Computed net spin moment per atom, density and mean nearest-neighbour distance for crystals of four elements

Calculations with PBE, carried out in the unnamed code, provide the net spin moment per atom, density and mean nearest-neighbour distance of the 14 crystals of four elements listed in the table below. Whereas the other quantities were calculated, the mean atomic mass is fixed by the chemical formula.

```json
[
  {"crystal": "In6CoCu2Pd3", "structure": "P2/m", "net moment per atom (μB)": 0.04, "mean atomic mass (u)": 100, "density (g/cm³)": 8.35, "mean nearest-neighbour distance (Å)": 2.701},
  {"crystal": "In4Co6AgPd", "structure": "Pmm2", "net moment per atom (μB)": 0.65, "mean atomic mass (u)": 86, "density (g/cm³)": 8.28, "mean nearest-neighbour distance (Å)": 2.561},
  {"crystal": "MgCoAgSb", "structure": "Pmn2_1", "net moment per atom (μB)": 0.06, "mean atomic mass (u)": 78, "density (g/cm³)": 7.44, "mean nearest-neighbour distance (Å)": 2.701},
  {"crystal": "InCo4Ni2Sb", "structure": "R-3m", "net moment per atom (μB)": 0.69, "mean atomic mass (u)": 74, "density (g/cm³)": 9.33, "mean nearest-neighbour distance (Å)": 2.536},
  {"crystal": "Mn2Fe2Ni5Pt", "structure": "P4mm", "net moment per atom (μB)": 1.59, "mean atomic mass (u)": 71, "density (g/cm³)": 9.66, "mean nearest-neighbour distance (Å)": 2.532},
  {"crystal": "RbKFe4As4", "structure": "Cmmm", "net moment per atom (μB)": 0.33, "mean atomic mass (u)": 65, "density (g/cm³)": 5.27, "mean nearest-neighbour distance (Å)": 2.567},
  {"crystal": "MnCrAlSb", "structure": "P2_1", "net moment per atom (μB)": 0.77, "mean atomic mass (u)": 64, "density (g/cm³)": 6.94, "mean nearest-neighbour distance (Å)": 2.530},
  {"crystal": "Sr2MgReS6", "structure": "I4/m", "net moment per atom (μB)": 0.08, "mean atomic mass (u)": 58, "density (g/cm³)": 4.38, "mean nearest-neighbour distance (Å)": 2.516},
  {"crystal": "ZrFe3Mo3Si6", "structure": "Cmm2", "net moment per atom (μB)": 0.49, "mean atomic mass (u)": 55, "density (g/cm³)": 6.33, "mean nearest-neighbour distance (Å)": 2.512},
  {"crystal": "ZrTi2PbO6", "structure": "P4/mmm", "net moment per atom (μB)": 0.14, "mean atomic mass (u)": 49, "density (g/cm³)": 6.81, "mean nearest-neighbour distance (Å)": 2.085},
  {"crystal": "La2FeSiO6", "structure": "P-1", "net moment per atom (μB)": 0.40, "mean atomic mass (u)": 46, "density (g/cm³)": 6.52, "mean nearest-neighbour distance (Å)": 1.956},
  {"crystal": "TaV2MoO8", "structure": "Cm", "net moment per atom (μB)": 0.42, "mean atomic mass (u)": 42, "density (g/cm³)": 5.49, "mean nearest-neighbour distance (Å)": 1.897},
  {"crystal": "HfTi2NbO8", "structure": "Cmm2", "net moment per atom (μB)": 0.08, "mean atomic mass (u)": 41, "density (g/cm³)": 5.91, "mean nearest-neighbour distance (Å)": 1.993},
  {"crystal": "MgZn4CoO6", "structure": "P3m1", "net moment per atom (μB)": 0.25, "mean atomic mass (u)": 37, "density (g/cm³)": 4.98, "mean nearest-neighbour distance (Å)": 1.993}
]
```

- A tendency can be observed for the mean atomic mass to be higher in crystals whose density is higher, though not without exceptions.
- Compared with RbKFe4As4, ZrTi2PbO6 has the higher density (6.81 g/cm³ against 5.27 g/cm³) and nevertheless the lower mean atomic mass (49 u against 65 u), contrary to the tendency.
- The volume per atom of RbKFe4As4 is 20.40 Å³, compared with 11.95 Å³ for ZrTi2PbO6. This alone explains why RbKFe4As4 is the less dense of the two despite its heavier atoms, since density is obtained by dividing the mean atomic mass by the volume per atom.
- Another case of this kind concerns HfTi2NbO8 and Sr2MgReS6. Of the two, HfTi2NbO8 has the higher density, 5.91 g/cm³ as opposed to 4.38 g/cm³, whereas its mean atomic mass is lower: 41 u against 58 u for Sr2MgReS6.
- Despite having heavier atoms, Sr2MgReS6 is less dense than HfTi2NbO8. Density being the ratio of mean atomic mass to volume per atom, the explanation lies in the volumes: each atom of Sr2MgReS6 takes up 21.91 Å³, while each atom of HfTi2NbO8 takes up 11.59 Å³.
- The density ranges from 4.38 g/cm³ for Sr2MgReS6 to 9.66 g/cm³ for Mn2Fe2Ni5Pt.